Calculated minimum direct gaps for crystals of three elements

We start from a table of 10 crystals of three elements. The columns give the minimum direct gaps, which were obtained from revPBE calculations run in SIESTA. Before these calculations, the crystal structures had been relaxed with r2SCAN. Note the difference in kind here: the mean atomic mass comes from the formula alone, not from the calculations.

```
crystal           minimum direct gap (eV)  mean atomic mass (u)
AlNO4 (P3_121)                      5.827                  17.5
Si7SnC8 (R3m)                       2.179                  25.7
NbAlO4 (Pbcn)                       2.804                  30.6
Si5Ge7N16 (P1)                      3.645                  31.2
Si5Ge7P16 (P1)                      0.394                  40.9
W2MoO9 (Cmmm)                       0.975                  50.6
ZrHf3O8 (P2/m)                      3.741                  62.9
ScAuC (P6_3mc)                      0.402                  84.6
Y4P2Te3 (P-43m)                     0.355                  88.9
Y4As2Te3 (P-43m)                    0.296                  98.7
```

- Comparing the columns, crystals with a higher mean atomic mass mostly have a smaller minimum direct gap.
- Compare ZrHf3O8 and Si7SnC8. ZrHf3O8 has the higher mean atomic mass, 62.9 u against 25.7 u. But its minimum direct gap, 3.741 eV, is larger than the 2.179 eV of Si7SnC8.
- The mean minimum direct gap is 3.337 eV for the 4 crystals that contain oxygen and 1.212 eV for those that do not.